### Films with (11-20) faces: electron affinity and minimum direct gap

The table below lists the electron affinity and minimum direct gap of 11 films with (11-20) faces, all calculated at the PBEsol level with GPAW 26.7.0.

| crystal | crystal structure | film | electron affinity (eV) | minimum direct gap (eV) |
|---|---|---|---|---|
| AlGeP(11-20) | P3m1 | 7.8 Å | 4.6 | 0.590 |
| InCuSeS(11-20) | P3m1 | 8.0 Å | 4.6 | 0.558 |
| GaAlAs2(11-20) | – | 8 Å, As at the surface | 4.2 | 1.429 |
| GaInSbAs(11-20) | R3m | 10.8 Å | 4.2 | 0.555 |
| MgCdSe2(11-20) | P3m1 | 8.5 Å | 4.0 | 2.024 |
| In2SbN(11-20) | R3m | 3.9 Å | 4.0 | 1.081 |
| AgInTe2(11-20) | R3m | 4.4 Å | 4.0 | 0.991 |
| ZnCdSe2(11-20) | P3m1 | 6.2 Å | 3.9 | 1.937 |
| MgSnPbSe3(11-20) | P3m1 | 8.3 Å | 3.7 | 1.356 |
| AlBSbN(11-20) | P3m1 | 3.4 Å | 3.2 | 1.712 |
| Cs2NaBr3(11-20) | P-3m1 | 7.1 Å | 1.7 | 3.682 |

In most cases, the crystal with the larger electron affinity of a given pair is the one with the smaller minimum direct gap. The tendency does not hold for MgCdSe2(11-20) and MgSnPbSe3(11-20). Although the electron affinity of MgCdSe2(11-20) is larger (4.0 eV as against 3.7 eV), its minimum direct gap of 2.024 eV is larger than the 1.356 eV of MgSnPbSe3(11-20).